The table lists the degree of spin polarisation near the Fermi level, density and volume per atom of 17 crystals of space group Fm-3m, all calculated with PBEsol in GPAW 26.7.0. Calculations of this kind do not show whether all of these crystals can be made. Some exist only on paper.

\begin{tabular}{lrrr}
\hline
crystal & degree of spin polarisation (\%) & density (g/cm³) & volume per atom (Å³) \\
\hline
La2MnGa6 & 5.36 & 7.122 & 19.5 \\
SrCaRu2O6 & 8.76 & 6.023 & 11.7 \\
MnFePd6 & 15.95 & 10.962 & 14.2 \\
Fe3Ge & 17.54 & 8.816 & 11.3 \\
La2VCuS6 & 50.77 & 5.032 & 19.3 \\
Ag3Mo & 52.87 & 10.651 & 16.4 \\
Ca2ZrRuO6 & 66.53 & 4.902 & 12.5 \\
Ba2TaRuO6 & 75.29 & 8.272 & 13.1 \\
CoCu3 & 75.70 & 9.223 & 11.2 \\
HfTiCl6 & 76.72 & 3.154 & 28.9 \\
HfTiBr6 & 82.17 & 4.219 & 34.7 \\
Sr2CuWO6 & 90.82 & 7.000 & 12.3 \\
K3CoF6 & 99.99 & 2.899 & 16.6 \\
Rb2MoCl6 & 100.00 & 3.307 & 26.8 \\
Cs2NaCoF6 & 100.00 & 4.734 & 16.2 \\
KNa2VF6 & 100.00 & 2.532 & 16.4 \\
HfTiF6 & 100.00 & 4.191 & 16.9 \\
\hline
\end{tabular}

Each step in HfTiF6 100.00 %, HfTiCl6 76.72 %, HfTiBr6 82.17 % takes one element one period further down its group, yet the degree of spin polarisation near the Fermi level goes up at some steps and down at others. Crystals with a higher density mostly have a lower degree of spin polarisation near the Fermi level. Compare CoCu3 and SrCaRu2O6: the density is 9.223 g/cm³ for CoCu3 and 6.023 g/cm³ for SrCaRu2O6, while the degree of spin polarisation near the Fermi level is 75.70 % and 8.76 %. Against the tendency, the degree of spin polarisation near the Fermi level of CoCu3 is higher. The comparison of Ag3Mo with La2MnGa6 gives one more exception. With 10.651 g/cm³, the density of Ag3Mo is higher than the 7.122 g/cm³ of La2MnGa6, but the degree of spin polarisation near the Fermi level of Ag3Mo is higher, 52.87 % against 5.36 %.